Table of lattice parameter a, formation energy and band gap for crystals of space group Fm-3m that contain oxygen

For 11 crystals of space group Fm-3m that contain oxygen, lattice parameter a, formation energy and band gap as calculated with LDA using VASP.

| crystal | a (Å) | formation energy (eV/atom) | band gap (eV) |
|---|---|---|---|
| TaInGe2O6 | 8.0130 | -1.749 | 1.6 |
| TiSn2BiO6 | 8.1537 | -1.773 | 0.0 |
| YTaGe2O6 | 8.1792 | -2.216 | 1.3 |
| TaAlGe2O6 | 7.6010 | -2.306 | 2.0 |
| Sr2GePbO6 | 7.9974 | -2.316 | 0.0 |
| BaLaFe2O6 | 7.6335 | -2.560 | 0.0 |
| Sr2ZrPdO6 | 7.9401 | -2.800 | 1.5 |
| NaHf2BiO6 | 8.0742 | -2.875 | 1.0 |
| K2TaNbO6 | 7.9190 | -3.005 | 1.8 |
| Ba2HfTaO6 | 8.1591 | -3.575 | 0.0 |
| BaCaHf2O6 | 8.1600 | -3.708 | 3.5 |

No clear link between band gap and lattice parameter a appears here. Of all entries, YTaGe2O6 has the largest lattice parameter a and TaAlGe2O6 the smallest lattice parameter a, with 8.1792 Å and 7.6010 Å.